This table collects calculated band gap and shortest interatomic distance for 7 crystals that contain strontium. The calculations were carried out in the unnamed plane-wave code with r2SCAN. The mean atomic mass was not calculated but simply worked out from each formula.

```
crystal           structure  band gap (eV)  shortest distance (Å)  mean atomic mass (u)
SrVO3      cubic perovskite           0.00                  1.920                    37
SrF2               fluorite           7.60                  2.507                    42
Sr2ZnMoO6              I4/m           2.51                  1.912                    43
SrO               rock salt           3.80                  2.580                    52
CsSrF3     cubic perovskite           7.17                  2.382                    56
SrMg              CsCl type           0.00                  3.635                    56
Sr3BiN                Pm-3m           0.60                  2.612                    97
```

SrO and Sr3BiN have almost the same shortest interatomic distance (2.580 Å and 2.612 Å), but their band gap differs clearly, at 3.80 eV and 0.60 eV. No clear trend links the band gap to the shortest interatomic distance in this set of results.